## Worked example with crystals that contain tantalum and their density, formation energy and mean nearest-neighbour distance

For this exercise we took 11 crystals that contain tantalum and calculated their density, formation energy and mean nearest-neighbour distance with PBEsol, using VASP. The results are in the table.

| crystal | density (g/cm³) | formation energy (eV/atom) | mean nearest-neighbour distance (Å) |
|---|---|---|---|
| TaSnS4 (Cmmm) | 5.45 | -0.5896 | 2.450 |
| RbK2Ta3B2O12 (Amm2) | 5.78 | -2.7134 | 1.846 |
| ZrHfTa2Si4 (Pmmm) | 9.47 | -0.4268 | 2.622 |
| TaNbSi (Ima2) | 10.51 | -0.6190 | 2.593 |
| TaFeSi2Pb2 (C2/m) | 10.66 | 0.3439 | 2.659 |
| TaWSi2 (Pmc2_1) | 11.97 | -0.2672 | 2.506 |
| Zr2TaAu (Ama2) | 12.17 | -0.2857 | 2.738 |
| Ta5V3N8 (Amm2) | 12.44 | -1.2695 | 2.129 |
| Ta2AlCo (Pmmm) | 12.46 | -0.1340 | 2.703 |
| Hf4TaC5 (I4/mmm) | 13.30 | -0.9775 | 2.259 |
| Ta3Ru5W2 (P4/mmm) | 15.53 | -0.0868 | 2.706 |

Looking down the mean nearest-neighbour distance column, we found the largest value for Zr2TaAu (2.738 Å) and the smallest for RbK2Ta3B2O12 (1.846 Å). As a rule, a higher formation energy went along with a larger mean nearest-neighbour distance in this table. The rule was a tendency, and it had exceptions. The trend did not hold for every pair. TaFeSi2Pb2 had the higher formation energy (0.3439 eV/atom against -0.2857 eV/atom), yet its mean nearest-neighbour distance (2.659 Å) was smaller than that of Zr2TaAu (2.738 Å). We found a further exception when we compared TaWSi2 with ZrHfTa2Si4. The formation energy of TaWSi2 was higher, at -0.2672 eV/atom against -0.4268 eV/atom, while its mean nearest-neighbour distance was smaller, at 2.506 Å against 2.622 Å.

We should add that not every crystal in this list is known to be makeable. Calculations like ours do not show this, and some of the crystals exist only on paper.